# Overview of crystals that contain platinum with calculated Debye temperature, minimum optical phonon frequency and longitudinal speed of sound

We calculate the Debye temperature, minimum optical phonon frequency and longitudinal speed of sound of 10 crystals that contain platinum with PET-OMAD-S, using UPET, and collect the values in the table below.

\begin{tabular}{lrrrr}
\hline
crystal & structure & elastic Debye temperature (K) & min. optical phonon at Γ (cm⁻¹) & longitudinal speed of sound (km/s) \\
\hline
Pt2SiGe & Pmn2\_1 & 285.2 & 30.54 & 4.40 \\
Pt6RhIr & P-6m2 & 244.6 & 48.59 & 4.24 \\
Cu2Pt & cubic Laves & 303.3 & 58.96 & 4.46 \\
VPt2Si3 & Pmc2\_1 & 411.1 & 59.91 & 5.47 \\
PtIrW2 & Pmm2 & 369.9 & 89.33 & 5.05 \\
CuPtMo6 & Pm-3 & 403.5 & 103.50 & 5.76 \\
LiGaInPt & F-43m & 181.5 & 118.62 & 3.53 \\
Ti3Pt & Pm-3n & 381.0 & 121.83 & 5.24 \\
PtSn2 & fluorite & 138.8 & 128.39 & 3.23 \\
Cu2Pt & Immm & 268.3 & 128.86 & 4.24 \\
\hline
\end{tabular}

Cu2Pt (Immm) has the highest minimum optical phonon frequency in the table, at 128.86 cm⁻¹, and Pt2SiGe the lowest, at 30.54 cm⁻¹. Across these crystals, knowing the longitudinal speed of sound tells little about the minimum optical phonon frequency.